**Crystals that contain oxygen: birefringence and electronic permittivity**

We ran LDA calculations in Quantum ESPRESSO for 21 crystals that contain oxygen, and the table gives their birefringence and electronic permittivity. Structural relaxation was done beforehand, with PBEsol. The mean atomic mass needs no calculation, since the formula already fixes it. Whether all of these crystals can be made is not something these calculations tell us, and some are known only on paper.

| crystal | mean atomic mass (u) | birefringence, extraordinary less ordinary index | electronic relative permittivity |
|---|---|---|---|
| BaTiB2O6 (R-3) | 30 | -0.26 | 4.20 |
| NaSbO3 (R-3) | 39 | -0.23 | 3.38 |
| NaNO3 (R-3c) | 17 | -0.23 | 2.31 |
| RbLaO2 (R-3m) | 64 | -0.16 | 3.83 |
| YAuO2 (P6_3/mmc) | 79 | -0.13 | 5.70 |
| ZrHfO4 (P-4m2) | 56 | -0.11 | 5.31 |
| NaLiNb2O6 (R3) | 31 | -0.06 | 5.36 |
| LaYO3 (P3m1) | 55 | -0.04 | 4.69 |
| LiNbO3 (R3c) | 30 | -0.03 | 5.47 |
| LiInO2 (I4_1/amd) | 38 | -0.01 | 4.45 |
| BeO (P4_2/mnm) | 13 | -0.01 | 3.02 |
| BaTiO3 (cubic perovskite) | 47 | 0.00 | 6.81 |
| MgO (rock salt) | 20 | 0.00 | 3.22 |
| BeO (zinc blende) | 13 | 0.00 | 3.11 |
| Sr2ZrTiO6 (Fm-3m) | 41 | 0.00 | 5.30 |
| SiO2 (P3_121) | 20 | 0.01 | 2.50 |
| AlAsO4 (I-4) | 28 | 0.01 | 2.46 |
| BeO (wurtzite) | 13 | 0.02 | 3.10 |
| SiO2 (rutile) | 20 | 0.05 | 3.47 |
| BaO2 (I4/mmm) | 56 | 0.08 | 3.68 |
| HfO2 (P4_2/mnm) | 70 | 0.13 | 4.65 |

The electronic permittivity ranges from 2.31 for NaNO3 up to 6.81 for BaTiO3. In most pairs, the crystal with the higher mean atomic mass also has the higher electronic permittivity. The tendency does not hold for RbLaO2 and LiNbO3. The mean atomic mass of RbLaO2 is higher, at 64 u against 30 u, but its electronic permittivity is lower: 3.83 against 5.47. Another case that does not fit is BaO2 compared with NaLiNb2O6. With 56 u, BaO2 has a higher mean atomic mass than NaLiNb2O6 with 31 u, and still the electronic permittivity of BaO2 (3.68) is lower than that of NaLiNb2O6 (5.36).